Calculations with r2SCAN+D3(BJ) in VASP 6.6.1 have given us the lattice parameter a, formation energy and density of 8 crystals of the CdI2 type that contain selenium, which are set out in the table below.

```
crystal   a (Å)  formation energy (eV/atom)  density (g/cm³)
SiSe2    3.4778                     −0.3942            4.795
SnSe2    3.8257                     −0.4411            5.825
PtSe2    3.7317                     −0.4455            9.323
MgSe2    4.0563                     −0.5168            4.570
TaSe2    3.4861                     −0.9045            8.508
TiSe2    3.5348                     −1.3076            5.234
HfSe2    3.7441                     −1.5654            7.424
ZrSe2    3.7856                     −1.5788            5.404
```

Knowing the lattice parameter a of a crystal in this table tells us little about its density. The density of SiSe2 and of TaSe2 differs clearly (4.795 g/cm³ and 8.508 g/cm³) even though their lattice parameter a is nearly identical (3.4778 Å and 3.4861 Å). Of all the entries, MgSe2 shows the largest lattice parameter a, namely 4.0563 Å, and SiSe2 the smallest, namely 3.4778 Å. The values TiSe2 3.5348 Å, ZrSe2 3.7856 Å, HfSe2 3.7441 Å, where one element is replaced by the next one down its group, show no steady trend in the lattice parameter a.